The formation energy, density and mean nearest-neighbour distance given here for 9 crystals that contain tungsten were obtained by calculation, using PET-MAD-S 1.6 as implemented in UPET. The mean atomic mass in the table is not a result of the calculations. It follows directly from the chemical formula.

```
crystal          formation energy (eV/atom)  density (g/cm³)  mean atomic mass (u)  mean nearest-neighbour distance (Å)
ZrHfTiWSi8 (P2)                      -0.406             6.75                    61                               2.5745
NbW2Si6 (C222)                       -0.330             8.52                    70                               2.5500
WMoSiGe3 (Cm)                        -0.062             9.98                    88                               2.6389
In3W (Fm-3m)                          0.869            10.59                   132                               2.9964
TaWSi (P3m1)                          0.178            13.28                   131                               2.5791
NbW (P2_1/m)                         -0.038            13.54                   138                               2.7734
Nb2W3Mo (P3m1)                       -0.040            13.92                   139                               2.7656
Nb2W3 (I4/mmm)                       -0.020            14.58                   147                               2.7729
TaNbW2 (Pmmm)                        -0.055            15.76                   160                               2.7912
```

The highest density in the table belongs to TaNbW2, at 15.76 g/cm³. The lowest belongs to ZrHfTiWSi8, at 6.75 g/cm³. The mean atomic mass and the density tend to go together in this table: a higher mean atomic mass usually comes with a higher density. In3W and TaWSi go against this tendency. The mean atomic mass of In3W (132 u) is higher than that of TaWSi (131 u), yet its density (10.59 g/cm³) is lower than the density of TaWSi (13.28 g/cm³). In In3W the volume per atom is 20.710 Å³, while in TaWSi it is 16.377 Å³. This larger volume is why In3W is the less dense of the two, despite its heavier atoms. For the 4 crystals in the table that contain silicon, the density averages 9.63 g/cm³, while the remaining crystals average 13.68 g/cm³.